We calculated the elastic constant C44, elastic constant C12, mean nearest-neighbour distance and elastic constant C33 of 16 crystals that contain tantalum with MACE-MPA-0, using MACE 0.3.16, and the results are collected in the following table.

<table>
<tr><th>crystal</th><th>C44 (GPa)</th><th>C12 (GPa)</th><th>mean nearest-neighbour distance (Å)</th><th>C33 (GPa)</th></tr>
<tr><td>HfTa2NbC4 (R3m)</td><td>233</td><td>194</td><td>2.25</td><td>600.56</td></tr>
<tr><td>TaNb5N6 (P-6m2)</td><td>174</td><td>205</td><td>2.21</td><td>576.06</td></tr>
<tr><td>TaCrC2 (R-3m)</td><td>162</td><td>163</td><td>2.11</td><td>515.43</td></tr>
<tr><td>TaInSi2O8 (I-4m2)</td><td>64</td><td>94</td><td>1.72</td><td>406.56</td></tr>
<tr><td>HfTi2Ta2N5 (R3m)</td><td>147</td><td>196</td><td>2.17</td><td>381.03</td></tr>
<tr><td>TaMo5N6 (P3m1)</td><td>14</td><td>188</td><td>1.99</td><td>379.48</td></tr>
<tr><td>Ta2Ga (P6_3/mmc)</td><td>50</td><td>205</td><td>2.70</td><td>373.55</td></tr>
<tr><td>Ta6Co7 (R-3m)</td><td>66</td><td>162</td><td>2.54</td><td>368.44</td></tr>
<tr><td>TaNbO4 (P-42_1m)</td><td>69</td><td>223</td><td>2.01</td><td>349.58</td></tr>
<tr><td>HfTaO4 (R-3m)</td><td>159</td><td>199</td><td>2.17</td><td>339.81</td></tr>
<tr><td>TiTa2Co8W (P3m1)</td><td>61</td><td>161</td><td>2.48</td><td>312.69</td></tr>
<tr><td>Ta2MoN3 (P3)</td><td>78</td><td>272</td><td>2.05</td><td>306.52</td></tr>
<tr><td>TaAs (I4_1md)</td><td>138</td><td>154</td><td>2.61</td><td>276.46</td></tr>
<tr><td>Sr4TaNbAl2O12 (I4/mmm)</td><td>99</td><td>107</td><td>2.11</td><td>233.77</td></tr>
<tr><td>Sr2TaRuO6 (P4/mmm)</td><td>57</td><td>109</td><td>2.14</td><td>226.59</td></tr>
<tr><td>TaMn4Al8 (I4/mmm)</td><td>67</td><td>42</td><td>2.55</td><td>191.66</td></tr>
</table>

- Within this set, the mean nearest-neighbour distance does not vary in any consistent way with the elastic constant C33.
- The largest mean nearest-neighbour distance in the table is that of Ta2Ga, at 2.70 Å, whereas TaInSi2O8, at 1.72 Å, has the smallest.
- For TaMo5N6 and Ta2Ga, the elastic constant C33 is almost equal (379.48 GPa and 373.55 GPa), but the mean nearest-neighbour distance is 1.99 Å and 2.70 Å, respectively.